We calculated Poisson's ratio, Debye temperature, Young's modulus and longitudinal speed of sound for 11 crystals of space group P3m1 that contain nitrogen with SevenNet-l3i5 in SevenNet 0.13.0, and the results are collected in the table below.

| crystal | Poisson's ratio | elastic Debye temperature (K) | Young's modulus (GPa) | longitudinal speed of sound (km/s) |
|---|---|---|---|---|
| ZrTaNb2N4 | 0.298 | 582.73 | 381 | 7.306 |
| ZrNbCN | 0.287 | 633.91 | 358 | 7.984 |
| HfNbCN | 0.303 | 521.99 | 349 | 6.710 |
| NbMo3CN3 | 0.347 | 565.19 | 316 | 7.649 |
| ZrHfAlN3 | 0.325 | 524.24 | 276 | 6.842 |
| Y2Sc3InN6 | 0.254 | 615.41 | 262 | 7.595 |
| TaMoN | 0.380 | 340.67 | 195 | 5.390 |
| ScIn3N4 | 0.334 | 373.61 | 123 | 5.607 |
| YGaN2 | 0.384 | 336.84 | 87 | 5.703 |
| Al3AsPN | 0.347 | 381.32 | 74 | 6.165 |
| In3AsPN | 0.312 | 256.40 | 70 | 4.231 |

In most cases a higher Debye temperature goes along with a higher Young's modulus. The trend breaks for Y2Sc3InN6 and HfNbCN. With 615.41 K against 521.99 K, the Debye temperature of Y2Sc3InN6 is higher, while its Young's modulus of 262 GPa is lower than the 349 GPa of HfNbCN. Al3AsPN and TaMoN do not follow the trend either. The Debye temperature of Al3AsPN is higher (381.32 K versus 340.67 K), while its Young's modulus is lower (74 GPa versus 195 GPa for TaMoN). The Young's modulus is highest for ZrTaNb2N4, at 381 GPa, and lowest for In3AsPN, at 70 GPa. The 4 crystals that contain niobium have a mean Young's modulus of 351 GPa, against 155 GPa for the rest.